Density of states near the Fermi level, maximum atomic spin moment and degree of spin polarisation near the Fermi level of crystals of space group P4/mmm that contain nickel

Collected here are 11 crystals of space group P4/mmm that contain nickel together with their density of states near the Fermi level, maximum atomic spin moment and degree of spin polarisation near the Fermi level, as calculated in VASP with r2SCAN. Before these calculations, the structures were relaxed with PBE, which is not the method used for the values themselves. Unlike the other columns, the mean atomic mass is not calculated but taken from the chemical formula.

| crystal | DOS within 0.2 eV of the Fermi level (states/eV per atom) | max. spin moment of an atom (μB) | degree of spin polarisation (%) | mean atomic mass (u) |
|---|---|---|---|---|
| FeNiAu2 | 0.605 | 3.229 | 41.0 | 127.1 |
| NiPt | 1.031 | 0.930 | 63.2 | 126.9 |
| Fe2NiIr | 0.847 | 3.374 | 73.8 | 90.7 |
| Ti2Co5NiW2 | 0.655 | 1.625 | 33.7 | 81.7 |
| Ba3NiP2O | 0.186 | 1.044 | 19.1 | 78.4 |
| Ni3Pd | 1.343 | 0.919 | 75.4 | 70.6 |
| Fe2NiRu | 0.945 | 3.221 | 48.6 | 67.9 |
| Fe5Co4Ni | 0.621 | 3.061 | 58.7 | 57.4 |
| Fe3CoNi2 | 0.668 | 2.941 | 62.4 | 57.3 |
| MnAlNi6 | 0.549 | 3.645 | 24.4 | 54.3 |
| Ba2VNiO6 | 0.321 | 1.354 | 55.6 | 48.0 |

At 75.4 %, the degree of spin polarisation near the Fermi level of Ni3Pd is the highest in the table. At the other end stands Ba3NiP2O, whose degree of spin polarisation near the Fermi level of 19.1 % is the lowest. The degree of spin polarisation near the Fermi level and the density of states near the Fermi level largely go together: a higher degree of spin polarisation near the Fermi level usually comes with a higher density of states near the Fermi level. Not every pair fits, however. Compared with Ti2Co5NiW2, Ba2VNiO6 has the higher degree of spin polarisation near the Fermi level, 55.6 % against 33.7 %, and still its density of states near the Fermi level of 0.321 states/eV per atom is lower than the 0.655 states/eV per atom of Ti2Co5NiW2.